Calculated density, formation energy and volume per atom for crystals that contain indium

The following table contains calculated values: the density, formation energy and volume per atom of 13 crystals that contain indium, obtained with PBE in VASP 6.6.1.

| crystal | structure | density (g/cm³) | formation energy (eV/atom) | volume per atom (Å³) |
|---|---|---|---|---|
| Li2GaInI6 | Fm-3m | 3.777 | −0.59 | 42.2 |
| Sr3In | Fm-3m | 3.856 | −0.14 | 40.7 |
| AlIn3Sb3P | Pmm2 | 4.950 | −0.13 | 32.2 |
| Sr2Al3InS8 | Pm | 3.003 | −1.35 | 24.8 |
| AlGaIn2P4 | Cm | 3.977 | −0.35 | 23.5 |
| Mg10AlIn3 | Cm | 3.180 | −0.06 | 22.9 |
| GaInS3 | R32 | 4.486 | −0.48 | 20.8 |
| AlIn2SbN2 | I-4m2 | 5.960 | −0.21 | 18.9 |
| AlIn5As2N4 | Cm | 5.996 | −0.01 | 18.6 |
| LiMg2In2Ir3 | P-4m2 | 10.939 | −0.32 | 16.4 |
| InBi2N3 | I4/mmm | 9.732 | 0.62 | 16.3 |
| ScAlGaInN4 | P1 | 4.948 | −0.80 | 13.1 |
| ZnAlInO4 | R3m | 5.537 | −2.03 | 11.6 |

The highest density is found for LiMg2In2Ir3 and the lowest for Sr2Al3InS8. As the volume per atom increases, the density mostly decreases. AlIn3Sb3P and Mg10AlIn3 form an exception: with volume per atom values of 32.2 Å³ and 22.9 Å³, the density of AlIn3Sb3P (4.950 g/cm³) is higher than that of Mg10AlIn3 (3.180 g/cm³). That AlIn3Sb3P is denser than Mg10AlIn3, even with a larger volume per atom, follows from its heavier atoms: the mean atomic mass is 96.0 u for AlIn3Sb3P and 43.9 u for Mg10AlIn3.